Calculated change in volume per atom, density of states near the Fermi level and distance to the site's neighbours for 9 point defects in crystals that contain tantalum. Method PBEsol, program VASP 6.6.1.

```
crystal     crystal structure                      defect  change in volume (%)  DOS within 0.4 eV of the Fermi level (states/eV per atom)  mean distance to neighbours (Å)
Ta2WMo                   C2/m                      20% Bi                   2.5                                                        0.7                           2.8783
Ta2Cu3Ag                 P3m1                     12.5% W                  -0.7                                                        0.6                           2.7944
TiTaSi2                 P-6m2                      25% Zr                   2.8                                                        0.5                           2.8303
TaNbSi2                  Pmm2  Pb-doped, cell of 32 atoms                   1.9                                                        0.5                           2.9269
Zr3TaAl2C2               P3m1   O-doped, cell of 32 atoms                  -1.1                                                        0.4                           2.2686
TaNb3C4                 Pm-3m  Zr-doped, cell of 32 atoms                   0.9                                                        0.3                           2.2677
Ta3Nb2C5                 R-3m                       20% B                   1.7                                                        0.3                           2.2631
ZrTa5C6                 P-3m1   N-doped, cell of 48 atoms                  -0.2                                                        0.3                           2.2748
TaVN2                     P-6                    11.1% Nb                  -0.1                                                        0.2                           2.1548
```

Range of density of states near the Fermi level: from 0.2 states/eV per atom for TaVN2 with 11.1% Nb to 0.7 states/eV per atom for Ta2WMo with 20% Bi. Crystals with a higher density of states near the Fermi level mostly have a larger distance to the site's neighbours as well. Counterexample: density of states near the Fermi level of Ta2Cu3Ag with 12.5% W is higher than that of Pb-doped TaNbSi2 (0.6 states/eV per atom, 0.5 states/eV per atom), yet the distance to the site's neighbours of Ta2Cu3Ag with 12.5% W is smaller (2.7944 Å, 2.9269 Å).